Crystals of space group C2/m: minimum optical phonon frequency, bulk modulus and Young's modulus

This page collects minimum optical phonon frequency, bulk modulus and Young's modulus for 9 crystals of space group C2/m. All values come from MACE-MPA-0 calculations in MACE 0.3.16.

```
crystal    min. optical phonon at Γ (cm⁻¹)  bulk modulus (GPa)  Young's modulus (GPa)
MnCrB8                               195.6              300.12                 503.55
Al2NiB6                               68.5              223.96                 127.81
CoNi3                                134.0              217.21                 272.35
HfNbRu2O8                             38.1              200.06                 176.72
FeNi4                                147.9              196.31                 233.19
YTaO4                                 33.2              143.45                 110.13
Ti2NbAl9                             142.9              136.63                 232.07
Fe3Pd                                 82.2              132.36                  99.03
Ba2RuSnO6                             70.9              117.79                 145.20
```

The minimum optical phonon frequency ranges from 33.2 cm⁻¹ for YTaO4 to 195.6 cm⁻¹ for MnCrB8. Crystals with a higher Young's modulus mostly have a higher minimum optical phonon frequency as well.

Compare HfNbRu2O8 with Fe3Pd: HfNbRu2O8 has the higher Young's modulus, 176.72 GPa against 99.03 GPa, while its minimum optical phonon frequency of 38.1 cm⁻¹ is lower than the 82.2 cm⁻¹ of Fe3Pd. For the 3 crystals that contain oxygen, the mean minimum optical phonon frequency is 47.4 cm⁻¹. For all others it is 128.5 cm⁻¹.